Listed are 12 crystals of space group Cmmm that contain fluorine with their minimum optical phonon frequency, volume per atom and Poisson's ratio, as calculated with PET-MAD-S 1.6 in UPET.

\begin{tabular}{lrrr}
\hline
crystal & min. optical phonon at Γ (cm⁻¹) & volume per atom (Å³) & Poisson's ratio \\
\hline
CuAsF4 & -299.14 & 13.55 & 0.41 \\
NaAsF4 & -315.82 & 14.07 & 0.32 \\
Sr3PbF8 & 63.16 & 16.49 & 0.31 \\
Sc2InF9 & 58.17 & 16.83 & 0.32 \\
LuSc2F9 & 13.37 & 17.31 & 0.31 \\
YSc2F9 & -26.43 & 17.78 & 0.32 \\
Sc2BiF9 & -147.49 & 18.75 & 0.33 \\
Mo2P3F3 & -165.46 & 20.33 & 0.31 \\
YAg2Te2F & -82.92 & 26.25 & 0.31 \\
Li2YTe2F & -110.07 & 26.84 & 0.26 \\
K2YTe2F & 17.01 & 31.23 & 0.32 \\
Rb2YTe2F & -180.62 & 33.37 & 0.33 \\
\hline
\end{tabular}

Of the crystals listed, Rb2YTe2F has the largest volume per atom (33.37 Å³) and CuAsF4 the smallest volume per atom (13.55 Å³). Volume per atom and Poisson's ratio are not clearly related in these crystals. Averaged over the 4 crystals that contain tellurium, the volume per atom is 29.42 Å³, compared with 16.89 Å³ for the rest.

Negative values among the tabulated phonon frequencies correspond to imaginary modes, meaning that the structure in this form is not stable.